Listed below are 16 films that contain aluminium together with their ionisation energy and band gap. These quantities were computed at the LDA level, and CP2K 2026.2 was used for all calculations. All calculations were performed on geometries previously relaxed with PBE.

```
crystal	crystal structure	film	ionisation energy (eV)	band gap (eV)
YAlO3(11-20)	R-3c	5.3 Å	6.596	3.82
LaAl2BiO6(100)	I-42m	8.1 Å	6.292	2.15
Al5InN6(10-10)	P31m	14.4 Å	6.277	2.47
GaAlP2(11-20)	P3m1	5.8 Å	5.876	1.09
AlGaInN3(11-20)	P3m1	6.6 Å	5.755	1.05
Al3SbAsP(11-20)	P3m1	4.1 Å	5.728	1.87
Al2AsP(11-20)	P3m1	9.9 Å	5.677	1.64
Al4GaAs5(11-20)	R3m	8.1 Å	5.350	1.13
Al3Ga2As5(11-20)	R3m	8.1 Å	5.264	1.09
AlTlAsP(010)	Pm	14.6 Å	5.247	0.64
AlGa5As6(010)	Cm	6.1 Å	5.217	0.34
AlIn2Cu3O6(010)	C2/m	14.4 Å	4.600	0.22
CaAl2SiPb(11-20)	P3m1	4.3 Å	4.481	0.76
Sc2AlN3(10-10)	P-3m1	13.4 Å	4.255	0.79
YAlN2(11-20)	R3m	3.4 Å	3.554	1.33
K2NaAlAs2(010)	Ibam	15.1 Å	2.219	0.74
```

In most cases, the ionisation energy is higher where the band gap is larger. An exception is found for YAlN2(11-20) and AlTlAsP(010). The band gap of YAlN2(11-20) is larger (1.33 eV against 0.64 eV), yet its ionisation energy is lower (3.554 eV against 5.247 eV). The highest ionisation energy in the table is found for YAlO3(11-20) (6.596 eV), and the lowest for K2NaAlAs2(010) (2.219 eV).